This memo collects calculated formation energies for 14 crystals of space group Ama2. The calculations were run with PBEsol in VASP. The mean atomic mass in the table is not a result of the calculations. It follows directly from the formula.

| crystal | mean atomic mass (u) | formation energy (eV/atom) |
|---|---|---|
| Ga2PbO4 | 58.66 | −1.7317 |
| Ga4As2PN | 59.21 | −0.3032 |
| MgAg2GeTe4 | 102.88 | −0.2092 |
| WMo | 139.90 | 0.0876 |
| CuAg2AsSe4 | 83.76 | −0.0064 |
| Zn2SnPbAs4 | 94.54 | −0.0536 |
| MgGePb2N4 | 70.92 | 0.1328 |
| Al2SnO4 | 33.81 | −2.5421 |
| ZnAu2SnSe4 | 111.74 | −0.1664 |
| LiGa2CuS4 | 42.27 | −0.7688 |
| Al2PbO4 | 46.45 | −2.5434 |
| ZnAg2SnTe4 | 113.78 | −0.1097 |
| ScAl2InN4 | 33.72 | −1.1257 |
| Mn2CuSn | 73.03 | 0.1139 |

The mean atomic mass and the formation energy mostly move in the same direction. A crystal with a higher mean atomic mass usually also has a higher formation energy. Compare ZnAu2SnSe4 and MgGePb2N4: the mean atomic mass is higher for ZnAu2SnSe4 (111.74 u as opposed to 70.92 u), yet the formation energy of ZnAu2SnSe4 is lower, at −0.1664 eV/atom against 0.1328 eV/atom. Of the crystals in the table, 3 contain oxygen. Their mean formation energy is −2.2724 eV/atom, while the remaining crystals average −0.2190 eV/atom.